# Computed distance to the site's neighbours and change in volume per atom for point defects in crystals that contain aluminium

Here are 11 point defects in crystals that contain aluminium, each with its distance to the site's neighbours and change in volume per atom. The numbers come from calculations with PET-OMat-S, run in UPET.

```
crystal     crystal structure                      defect  mean distance to neighbours (Å)  change in volume (%)
AlGaIn2P4                P3m1  Fe-doped, cell of 32 atoms                           2.3797                -0.521
AlCoIr2                 P-3m1  Ni-doped, cell of 32 atoms                           2.6934                -0.040
Sc2AlN3                 P-3m1                     3.7% Si                           2.4464                 3.284
AlGa2N3                Cmc2_1                     5.56% O                           2.0237                 0.218
Al2GaB2N5                 R3m                     6.67% C                           1.5235                 1.570
AlCuS2                  I-42d   I-doped, cell of 32 atoms                           2.7514                 2.770
AlAs              zinc blende                    12.5% Zn                           2.4838                -0.072
Al2Ga6As7P               P3m1  Zn-doped, cell of 48 atoms                           2.4645                -0.194
ScAl3O6                    R3  Zr-doped, cell of 40 atoms                           2.1237                 0.428
AlIn2Sb3                I-4m2  Ge-doped, cell of 30 atoms                           2.7630                 0.635
AlN               zinc blende                     3.7% Zn                           2.0277                 0.836
```

- The distance to the site's neighbours is largest for Ge-doped AlIn2Sb3 (2.7630 Å) and smallest for Al2GaB2N5 with 6.67% C (1.5235 Å).
- In this table, the distance to the site's neighbours and the change in volume per atom show no clear relation.
- By distance to the site's neighbours, I-doped AlCuS2 and Ge-doped AlIn2Sb3 are close to twins, at 2.7514 Å and 2.7630 Å. By change in volume per atom, they are clearly apart, at 2.770 % and 0.635 %.